# Crystals with the rock-salt structure compared by lattice parameter a, density and band gap

Here we look at 8 crystals with the rock-salt structure. For each one, the lattice parameter a, density and band gap were computed with optB88-vdW, using SIESTA, and the results are collected in the table.

| crystal | a (Å) | density (g/cm³) | band gap (eV) |
|---|---|---|---|
| BN | 3.5286 | 3.8 | 1.084 |
| NbC | 4.4989 | 7.7 | 0.000 |
| ZnSe | 5.4185 | 6.0 | 0.000 |
| ScSb | 5.8811 | 5.4 | 0.000 |
| CaSe | 5.9369 | 3.8 | 2.289 |
| ScBi | 6.0168 | 7.7 | 0.000 |
| SrSe | 6.2757 | 4.5 | 2.528 |
| BaSe | 6.6405 | 4.9 | 2.347 |

Sort the rows by density and the band gap mostly drops as you go, so a higher density usually means a smaller band gap. Not every pair follows this rule. BaSe has a higher density than BN (4.9 g/cm³ against 3.8 g/cm³), yet its band gap is larger: 2.347 eV against 1.084 eV.

Going down a group for one element does not always move the band gap one way, as CaSe 2.289 eV, SrSe 2.528 eV, BaSe 2.347 eV shows. Splitting the table helps here. Crystals that contain selenium, 4 in all, average 1.791 eV in band gap, and the rest average 0.271 eV.